## Density of states near the Fermi level and Fermi velocity of crystals of the CsCl type

The workflow computed density of states near the Fermi level and Fermi velocity for 10 crystals of the CsCl type. It used PBEsol as the method and ABINIT 10.8.3 as the program. The results are collected in the following table. The structures used here come from a prior relaxation with PBE. The mean atomic mass is fixed by the composition. The calculations play no part in it.

```
crystal,DOS within 0.2 eV of the Fermi level (states/eV per atom),mean atomic mass (u),mean Fermi velocity (×10⁵ m/s)
FePd,1.5,81.13,2.673
MnFe,1.2,55.39,3.046
RuMo,2.3,98.51,3.170
FeCo,0.7,57.39,3.453
LuMg,1.1,99.64,3.936
TaNb,1.5,136.93,5.279
LuHg,0.7,187.78,5.370
LuAu,0.5,185.97,7.080
InAu,0.4,155.89,10.685
InAg,0.4,111.34,12.087
```

For TaNb the Fermi velocity is 5.279 ×10⁵ m/s, and for LuHg it is 5.370 ×10⁵ m/s. These are close. The density of states near the Fermi level is 1.5 states/eV per atom and 0.7 states/eV per atom, which is a clear difference. In this table, a higher Fermi velocity tends to go with a lower density of states near the Fermi level. The tendency has exceptions. TaNb and FeCo are an example of an exception. Although the Fermi velocity of TaNb is higher, at 5.279 ×10⁵ m/s against 3.453 ×10⁵ m/s, its density of states near the Fermi level is higher, at 1.5 states/eV per atom against 0.7 states/eV per atom.